## Table of defect formation energy and gap between filled and empty levels for point defects in crystals that contain selenium

For 12 point defects in crystals that contain selenium, the defect formation energy and gap between filled and empty levels were calculated at the r2SCAN+D3(BJ) level using the unnamed code. The results are collected in the following table.

| crystal | crystal structure | defect | defect formation energy (eV) | gap between filled and empty levels (eV) |
|---|---|---|---|---|
| ZrTiSe2S2 | P3m1 | S-on-Se antisite (next to 3 Ti), cell of 24 atoms | -0.309 | 0.33 |
| GaIn3Te2Se2 | P3m1 | Ga vacancy, cell of 31 atoms | 2.306 | 0.00 |
| WMo3Se8 | P-6m2 | W-on-Mo antisite (site 1 of 2), cell of 48 atoms | 0.384 | 0.99 |
| W2MoSeS5 | – | S vacancy (site 3 of 5), sheet, cell of 26 atoms | 3.242 | 0.98 |
| Ga3InSe2S2 | P3m1 | S vacancy (next to 3 Ga), cell of 31 atoms | 3.763 | 0.47 |
| Zn4CdTeSe4 | R3m | Se vacancy (site 1 of 4), cell of 29 atoms | 3.473 | 0.12 |
| MoSeS | Pnma | S vacancy, cell of 23 atoms | 3.581 | 0.29 |
| TiSnSeS3 | P3m1 | Se-on-S antisite (site 1 of 6), cell of 36 atoms | 0.405 | 0.06 |
| W2Mo2Se3S5 | P3m1 | Mo vacancy (site 2 of 2), cell of 35 atoms | 6.082 | 0.00 |
| Bi2SeO5 | Aem2 | O vacancy (site 5 of 6), cell of 31 atoms | 2.618 | 2.05 |
| Zr3Se4S2 | P-3m1 | Se-on-S antisite, cell of 36 atoms | 0.469 | 0.60 |
| WSeS | Pm | Se vacancy (site 3 of 4), cell of 23 atoms | 3.147 | 0.69 |

The defect formation energy is highest for the Mo vacancy in W2Mo2Se3S5 and lowest for the S-on-Se antisite in ZrTiSe2S2, at 6.082 eV and -0.309 eV respectively. Within this set, the gap between filled and empty levels does not follow the defect formation energy in any clear way.

The defects carry no charge. Atoms added or removed are exchanged with the pure elements.